## Calculated maximum shift of a host atom, outward shift of the neighbours and maximum gap near the Fermi level of nitrogen vacancies in crystals that contain nitrogen

Calculations with LDA, carried out in GPAW 26.7.0, give the maximum shift of a host atom, outward shift of the neighbours and maximum gap near the Fermi level of the 9 nitrogen vacancies in crystals that contain nitrogen listed below.

| crystal | crystal structure | defect | max. shift of a host atom (Å) | mean outward shift of neighbours (Å) | max. gap near the Fermi level (eV) |
|---|---|---|---|---|---|
| Si2Ge3SnN8 | Pm | N vacancy (site 4 of 8), cell of 27 atoms | 0.50 | −0.18 | 0.616 |
| SiGe5N8 | Pm | N vacancy (site 4 of 8), cell of 27 atoms | 0.18 | −0.13 | 0.592 |
| Ge4SN4O | Cm | N vacancy (site 2 of 2), cell of 29 atoms | 0.31 | −0.11 | 1.076 |
| Si5GeN8 | Pm | N vacancy (site 2 of 8), cell of 27 atoms | 0.44 | −0.11 | 1.466 |
| Si2GeN4 | Pm | N vacancy (site 4 of 8), cell of 27 atoms | 0.15 | −0.07 | 1.531 |
| Si3Ge3N8 | R3 | N vacancy (next to 1 Ge and 2 Si), cell of 27 atoms | 0.31 | −0.06 | 1.177 |
| ZnSiN2 | P3m1 | N vacancy (next to 3 Si and 1 Zn), cell of 35 atoms | 0.17 | −0.05 | 0.515 |
| Al2GaN3 | P-3m1 | N vacancy (next to 3 Al and 3 Ga), cell of 23 atoms | 0.08 | −0.02 | 1.409 |
| InB2N3 | – | N vacancy, sheet, cell of 23 atoms | 1.06 | 0.34 | 0.998 |

Comparing maximum shift of a host atom with outward shift of the neighbours across the table reveals no clear pattern. With 0.34 Å, the N vacancy in InB2N3 shows the largest outward shift of the neighbours of the set, whereas the N vacancy in Si2Ge3SnN8, at −0.18 Å, shows the smallest outward shift of the neighbours. Averaged over the 6 crystals that contain germanium, the outward shift of the neighbours is −0.11 Å. For the remaining crystals the mean is 0.09 Å.